Surface energy and mean nearest-neighbour distance of films with (110) faces that contain phosphorus

11 films with (110) faces that contain phosphorus were calculated with PET-OMAD-S in UPET. The table gives their surface energy and mean nearest-neighbour distance.

```
crystal       crystal structure    film  surface energy (J/m²)  mean nearest-neighbour distance (Å)
CuPN2(110)                I-42d   4.6 Å                   1.61                                1.674
InP(110)              rock salt   7.8 Å                   0.74                                2.614
TaP(110)                 I4_1md   7.0 Å                   2.59                                2.452
CuSnP2(110)               I-42d   3.9 Å                   0.76                                2.283
Ga2InP3(110)             Cmc2_1   3.9 Å                   0.62                                2.325
AlP(110)            zinc blende  17.4 Å                   1.02                                2.351
CdSiP2(110)               I-42d  18.0 Å                   0.81                                2.307
GaP(110)            zinc blende  11.7 Å                   0.88                                2.333
YPbPSe(110)              P4/mmm   8.9 Å                   0.43                                2.822
ScPO4(110)             I4_1/amd   9.4 Å                   0.89                                1.646
NbP(110)                 I4_1md   8.2 Å                   2.38                                2.468
```

No clear relation between mean nearest-neighbour distance and surface energy appears in this table. YPbPSe(110) has the largest mean nearest-neighbour distance in the table, 2.822 Å, and ScPO4(110) the smallest, 1.646 Å.